### Crystals of space group C2/m: formation energy and density of states near the Fermi level

I calculated the formation energy and density of states near the Fermi level for 10 crystals of space group C2/m with PBE+D3(BJ), using Quantum ESPRESSO 7.5, and put the results in the table below.

```
crystal      formation energy (eV/atom)  DOS within 0.2 eV of the Fermi level (states/eV per atom)
Li2C3                              0.23                                                        0.1
CdSe3N                             0.29                                                        0.3
ZnSe3N                             0.26                                                        0.2
CdTe3N                             0.40                                                        0.5
CuCl2                             -0.55                                                        0.4
CuTe2C2N2                          0.51                                                        0.1
Sn2Pb2Se3S3                       -0.39                                                        0.5
Li2N3                              0.16                                                        0.1
HgSe3N                             0.44                                                        0.4
LaCI                              -1.10                                                        0.3
```

I don't see any clear relation between the formation energy and the density of states near the Fermi level in this table. The highest formation energy here belongs to CuTe2C2N2, at 0.51 eV/atom. The lowest formation energy belongs to LaCI, at -1.10 eV/atom. For ZnSe3N 0.26 eV/atom, CdSe3N 0.29 eV/atom, HgSe3N 0.44 eV/atom, where only one element is replaced by the next one down its group, the formation energy increases steadily. Taking the 6 crystals that contain nitrogen as one group, their mean formation energy is 0.34 eV/atom, while the other crystals average -0.45 eV/atom.